What follows are the calculated volume per atom and formation energy of 8 crystals that contain hafnium. The method was BLYP, and the program was SIESTA.

| crystal | structure | volume per atom (Å³) | formation energy (eV/atom) |
|---|---|---|---|
| HfVO4 | Cmmm | 11.75 | -3.042 |
| Zr4HfNbN6 | Cm | 12.32 | -1.782 |
| Hf3SnO8 | Amm2 | 12.03 | -3.170 |
| HfTiO4 | P-4m2 | 11.21 | -3.361 |
| ZrHfW2C4 | C2/m | 11.93 | -0.567 |
| HfGeO4 | P-4m2 | 11.48 | -2.359 |
| SrHfSi3O9 | P-6c2 | 14.26 | -3.125 |
| ZrHfO4 | P2_1/c | 13.28 | -3.666 |

Knowing the volume per atom of a crystal here says little about its formation energy. The volume per atom is largest for SrHfSi3O9 (14.26 Å³) and smallest for HfTiO4 (11.21 Å³).